### Lattice parameter b, density and mean nearest-neighbour distance of crystals of space group Cmmm that contain nitrogen from calculation

For 11 crystals of space group Cmmm that contain nitrogen, the lattice parameter b, density and mean nearest-neighbour distance given in the table were obtained from LDA calculations performed with CP2K.

| crystal | b (Å) | density (g/cm³) | mean nearest-neighbour distance (Å) |
|---|---|---|---|
| SiGeN2F2 | 7.2181 | 4.717 | 1.844 |
| SiPbN2F2 | 7.4290 | 7.197 | 1.885 |
| GaAlN2 | 7.6609 | 4.638 | 1.878 |
| ScAlN2 | 8.0679 | 3.341 | 1.921 |
| ZrTi2N | 8.3377 | 5.831 | 2.088 |
| Sc3AlN4 | 8.7213 | 4.418 | 2.148 |
| Sc2AlInN4 | 8.8233 | 5.638 | 2.146 |
| Sc2GaInN4 | 8.9832 | 6.276 | 2.172 |
| AlIn3N4 | 9.0055 | 7.777 | 2.182 |
| Y2Sc5InN8 | 9.0829 | 5.490 | 2.246 |
| Zr4CN3 | 9.1005 | 7.376 | 2.270 |

A larger mean nearest-neighbour distance is mostly found in crystals whose lattice parameter b is also larger. This trend does not hold for every pair, however. Of GaAlN2 and SiPbN2F2, GaAlN2 has the larger lattice parameter b (7.6609 Å against 7.4290 Å), yet its mean nearest-neighbour distance (1.878 Å) is smaller than that of SiPbN2F2 (1.885 Å). LDA usually gives volumes slightly smaller than measured ones, and hence densities that are slightly too high.